Results for crystals that contain boron: maximum atomic spin moment, density of states near the Fermi level and degree of spin polarisation near the Fermi level

The table lists the maximum atomic spin moment, density of states near the Fermi level and degree of spin polarisation near the Fermi level of 6 crystals that contain boron, calculated with LDA (VWN) in FLEUR MaX-R8.1. These calculations were performed on structures that had already been relaxed at the PBE level.

```
crystal  structure  max. spin moment of an atom (μB)  DOS within 0.2 eV of the Fermi level (states/eV per atom)  degree of spin polarisation (%)
YFe2B2      I4/mmm                              0.51                                                      0.839                             40.5
LuFe2B2     I4/mmm                              1.32                                                      0.713                             27.8
MgFe2B2     I4/mmm                              1.19                                                      0.526                             53.0
Mn2AlB2       Cmmm                              0.18                                                      0.693                              9.7
Fe3CoB4         Pm                              1.20                                                      0.736                             72.7
GaFe2B2       Cmmm                              1.27                                                      0.541                              8.6
```

No clear relation between the maximum atomic spin moment and the density of states near the Fermi level is seen in this table.